# Calculated effective hole mass and shear modulus for crystals that contain zinc

Below you'll find effective hole mass and shear modulus for 9 crystals that contain zinc. These are calculated values. I used the unnamed code with PBE. The mean atomic mass isn't a calculated result. It follows from the formula.

| crystal | structure | mean atomic mass (u) | hole mass (mₑ) | shear modulus (GPa) |
|---|---|---|---|---|
| TiZnO3 | Pna2_1 | 32 | 2.3 | 55.9 |
| MgZnO2 | Pmn2_1 | 30 | 0.9 | 44.6 |
| ZnBe3Te3S | R3m | 63 | 0.3 | 37.5 |
| BaCa3Zn2N4 | Amm2 | 44 | 0.7 | 29.6 |
| Zn4Te2SeS | Cm | 78 | 0.2 | 25.6 |
| MgZn2Se3 | Pmm2 | 65 | 0.3 | 22.3 |
| MgZn2HgTe4 | P-4m2 | 108 | 0.2 | 16.5 |
| ZnPbSeS | R3m | 96 | 1.2 | 14.8 |
| ZnHg2Se3 | C2 | 117 | 1.1 | 9.0 |

TiZnO3 has the highest shear modulus, at 55.9 GPa. ZnHg2Se3 has the lowest, at 9.0 GPa. Mean atomic mass and shear modulus tend to go opposite ways. Where the mean atomic mass is higher, the shear modulus is usually lower. It doesn't hold for every pair. TiZnO3 has a mean atomic mass of 32 u and MgZnO2 one of 30 u. Still, the shear modulus of TiZnO3 (55.9 GPa) is higher than that of MgZnO2 (44.6 GPa). Of these crystals, 4 contain selenium. Their mean shear modulus is 17.9 GPa, against 36.8 GPa for the rest.